The table lists density of states near the Fermi level and distance to the site's neighbours for 10 point defects in crystals that contain indium, all computed with HISS in the unnamed plane-wave code.

```
crystal   crystal structure                      defect  DOS within 0.4 eV of the Fermi level (states/eV per atom)  mean distance to neighbours (Å)
Nb3In                 Pm-3n  Al-doped, cell of 32 atoms                                                        1.0                           2.8670
Sc9ZrIn2             P4/mmm   Y-doped, cell of 24 atoms                                                        0.9                           3.2862
InPt7                 Fm-3m  Cd-doped, cell of 64 atoms                                                        0.9                           2.8001
Sc6In2O               Fm-3m  Cd-doped, cell of 36 atoms                                                        0.8                           3.1829
InTe              rock salt  Ge-doped, cell of 32 atoms                                                        0.4                           3.0279
La4InTe3             I4/mmm  Zn-doped, cell of 32 atoms                                                        0.4                           3.1906
Zr3InN2            P6_3/mmc   S-doped, cell of 36 atoms                                                        0.3                           2.4651
InSb                   Cmcm                    16.7% Ga                                                        0.3                           3.1917
In7Pd3                Im-3m  Pt-doped, cell of 40 atoms                                                        0.2                           2.7906
ScInTe2                 R3m  Bi-doped, cell of 28 atoms                                                        0.1                           3.0305
```

The density of states near the Fermi level says little about the distance to the site's neighbours here. Split the table: the 3 crystals that contain scandium average 3.1665 Å in distance to the site's neighbours, the others 2.9047 Å.